Computed effective hole mass, minimum direct gap and formation energy of crystals that contain scandium

For 9 crystals that contain scandium, the effective hole mass, minimum direct gap and formation energy were computed with VASP 6.6.1 using LDA. The values are collected in the table below. The mean atomic mass is not a calculated result. It follows directly from the chemical formula.

| crystal | structure | mean atomic mass (u) | hole mass (mₑ) | minimum direct gap (eV) | formation energy (eV/atom) |
|---|---|---|---|---|---|
| ScInCdO4 | R3m | 48.03 | 2.0 | 1.3 | -2.3872 |
| ScTaO4 | I-4m2 | 48.32 | 1.6 | 2.9 | -3.5587 |
| LuScTa2O8 | I-4m2 | 59.15 | 1.4 | 3.9 | -3.3730 |
| ScTaO4 | P-4m2 | 48.32 | 1.1 | 2.9 | -3.4966 |
| LiScO2 | P6_3/mmc | 20.97 | 1.1 | 3.8 | -3.1845 |
| Sc2AlIn3N6 | C2/m | 45.45 | 0.5 | 2.6 | -0.9710 |
| YScAlN3 | Imm2 | 33.81 | 0.4 | 0.9 | -1.8003 |
| YSc2In2N5 | R3m | 47.85 | 0.4 | 1.0 | -1.3307 |
| ScIn5N6 | P31m | 58.59 | 0.4 | 0.8 | -0.4835 |

The 5 crystals that contain oxygen have a mean effective hole mass of 1.4 mₑ, compared with 0.4 mₑ for the rest. Crystals with a higher formation energy tend to have a smaller effective hole mass. A comparison of ScInCdO4 with ScTaO4 (P-4m2) runs the other way. With -2.3872 eV/atom against -3.4966 eV/atom, the formation energy of ScInCdO4 is higher, while its effective hole mass, 2.0 mₑ against 1.1 mₑ, is larger.